# Formation energy and lattice parameter a calculated for crystals of space group P-43m that contain phosphorus

The table summarizes the formation energy and lattice parameter a computed for 7 crystals of space group P-43m that contain phosphorus, using the SevenNet-0 method as implemented in SevenNet.

```
crystal     formation energy (eV/atom)   a (Å)
Cd3Sb2P4                         0.186  6.2378
Cd3Cu3P4                         0.045  5.7484
Zn4Cu4AsP3                      -0.081  5.7246
In4AsP3                         -0.217  5.9993
GaB3P4                          -0.283  4.7664
Ga4AsP3                         -0.411  5.5585
Al4AsP3                         -0.611  5.5575
```

In most cases, the formation energy is higher where the lattice parameter a is larger. One counterexample is found in In4AsP3, whose lattice parameter a is larger than that of Cd3Cu3P4 (5.9993 Å against 5.7484 Å) while its formation energy is lower (-0.217 eV/atom against 0.045 eV/atom).

For the series Al4AsP3 5.5575 Å, Ga4AsP3 5.5585 Å, In4AsP3 5.9993 Å, obtained by moving one element down its group, each step is accompanied by an increase in lattice parameter a. Among the crystals listed, Cd3Sb2P4 exhibits the largest lattice parameter a, at 6.2378 Å, while GaB3P4 exhibits the smallest, at 4.7664 Å.